**Table of Young's modulus, maximum zone-centre phonon frequency without LO shift, minimum optical phonon frequency and elastic constant C44 for crystals of four elements**

The table covers 9 crystals of four elements. Their Young's modulus, maximum zone-centre phonon frequency without LO shift, minimum optical phonon frequency and elastic constant C44 were not measured but calculated, using PBE as implemented in the unnamed plane-wave code.

| crystal | Young's modulus (GPa) | max. phonon at Γ, no LO shift (cm⁻¹) | min. optical phonon at Γ (cm⁻¹) | C44 (GPa) |
|---|---|---|---|---|
| Mg2HfSiO6 (R3) | 221.9 | 688.5 | 174.7 | 74.7 |
| HfZn2SnO6 (R3) | 187.7 | 691.2 | 40.7 | 71.4 |
| ScAlCu2O4 (P-3m1) | 148.9 | 731.6 | 62.0 | 28.4 |
| ScAlAg2O4 (P-3m1) | 122.5 | 684.6 | 45.1 | 16.7 |
| ZnIn2GeO6 (P-6m2) | 108.7 | 708.3 | 66.6 | 56.1 |
| Pb4TeSeS2 (R3m) | 68.3 | 210.7 | 16.3 | 40.0 |
| ScGaAu2S4 (P-3m1) | 56.3 | 409.9 | 24.0 | 9.5 |
| AlCuSeS (R3m) | 54.7 | 504.7 | 55.2 | 15.0 |
| K4TaSbO6 (P3) | 34.0 | 770.4 | 57.6 | 3.5 |

- Mg2HfSiO6 came out with the highest elastic constant C44 (74.7 GPa), while K4TaSbO6 had the lowest (3.5 GPa).
- A higher elastic constant C44 tended to go with a higher Young's modulus in this table.
- Not every pair followed it. ZnIn2GeO6 had a higher elastic constant C44 than ScAlCu2O4 (56.1 GPa against 28.4 GPa), but a Young's modulus of 108.7 GPa, which was lower than the 148.9 GPa of ScAlCu2O4.
- The mean elastic constant C44 was 18.2 GPa for the 3 crystals that contain scandium and 43.5 GPa for the rest.

These calculations did not show whether all of these crystals can be made, and some of them exist only on paper.